The following table gives the calculated formation energy, density of states near the Fermi level, degree of spin polarisation near the Fermi level and net spin moment per atom for each of 11 crystals that contain rhenium. All values were obtained with PBEsol in VASP 6.6.1.

```
crystal        structure  formation energy (eV/atom)  DOS within 0.2 eV of the Fermi level (states/eV per atom)  degree of spin polarisation (%)  net moment per atom (μB)
CrReTe6             P4/m                       0.320                                                       0.86                            17.32                       0.2
Ru2ReSi          Heusler                       0.126                                                       1.43                            21.28                       0.3
Sr2ReGeO6          P-3m1                      −2.013                                                       0.25                            44.41                       0.3
Ni2ReSn          Heusler                       0.258                                                       1.13                            13.32                       0.3
Co3Pt2Re3          P-6m2                      −0.029                                                       0.97                            22.79                       0.3
NiReGe      half-Heusler                       0.479                                                       1.59                            37.10                       0.3
Fe3Pt2Re3           Amm2                      −0.087                                                       0.81                            46.55                       0.4
MnAl2ReSi2         P-4m2                      −0.246                                                       0.41                            11.13                       0.4
PtReSb      half-Heusler                       0.788                                                       1.50                             6.53                       0.5
NiReBi      half-Heusler                       0.989                                                       1.30                            48.01                       0.9
Mn3Zn4Re          P4/mmm                       0.205                                                       0.56                            25.32                       1.2
```

Among these crystals, NiReGe has the highest density of states near the Fermi level and Sr2ReGeO6 the lowest. On the whole, crystals with a higher formation energy also have a higher density of states near the Fermi level. Consider, as a counterexample, CrReTe6 and Ru2ReSi. The formation energy is 0.320 eV/atom for CrReTe6 and 0.126 eV/atom for Ru2ReSi, whereas the density of states near the Fermi level is 0.86 states/eV per atom and 1.43 states/eV per atom, so the density of states near the Fermi level of CrReTe6 is lower despite its higher formation energy. A further exception should be recorded. Of NiReBi and NiReGe, it is NiReBi that has the higher formation energy (0.989 eV/atom, compared with 0.479 eV/atom for NiReGe). Nevertheless, its density of states near the Fermi level is lower, with 1.30 states/eV per atom for NiReBi and 1.59 states/eV per atom for NiReGe.